## Hafnium-doped crystals and their distance to the site's neighbours and change in volume per atom

This table covers 16 hafnium-doped crystals. For each, it gives the distance to the site's neighbours and change in volume per atom. We calculated them with CHGNet 0.3.0 in the chgnet package.

```
crystal    crystal structure                                                               defect  mean distance to neighbours (Å)  change in volume (%)
Zr3MoN4                P-6m2                                           Hf-doped, cell of 32 atoms                           2.2566                 −0.25
ZrAlB4                  Pmmm    Hf-doped, +1% biaxial strain in the (001) plane, cell of 24 atoms                           2.4912                 −0.14
NbPO5                 P4/nmm                                           Hf-doped, cell of 28 atoms                           2.0235                  0.42
Ti3NbN4                 R-3m                                           Hf-doped, cell of 32 atoms                           2.2104                  0.49
TiTa2NiO8               Imm2                                           Hf-doped, cell of 36 atoms                           2.0786                  0.55
TiAlAs                  Fdd2  Hf-doped, +2.4% biaxial strain in the (001) plane, cell of 24 atoms                           2.8799                  0.61
Ti2NbAl9                C2/m                                           Hf-doped, cell of 36 atoms                           2.8854                  0.84
Li2TaNbO6                R-3                                           Hf-doped, cell of 40 atoms                           2.0716                  0.93
Ti5Sn3              P6_3/mcm                                           Hf-doped, cell of 32 atoms                           3.2453                  1.00
Li2TaSbO6                 R3                                           Hf-doped, cell of 40 atoms                           2.0746                  1.12
TiPtSn          half-Heusler                                           Hf-doped, cell of 24 atoms                           2.7455                  1.34
Na2TaNbO6                 R3                                           Hf-doped, cell of 40 atoms                           2.0981                  1.43
ThTi2O6                 C2/c                                           Hf-doped, cell of 36 atoms                           2.0756                  1.43
V3Pt                   Pm-3n                                           Hf-doped, cell of 32 atoms                           2.8798                  1.69
VMnCuO4                 Cmcm                                           Hf-doped, cell of 28 atoms                           1.9663                  1.79
Si3N4                  I-43d                                           Hf-doped, cell of 28 atoms                           2.0368                  4.54
```

- We find no clear link between the distance to the site's neighbours and the change in volume per atom here.
- The change in volume per atom ranges from −0.25 % for Hf-doped Zr3MoN4 to 4.54 % for Hf-doped Si3N4.
- The distance to the site's neighbours of Hf-doped NbPO5 (2.0235 Å) is close to that of Hf-doped Si3N4 (2.0368 Å). The change in volume per atom is not. It is 0.42 % for Hf-doped NbPO5 and 4.54 % for Hf-doped Si3N4.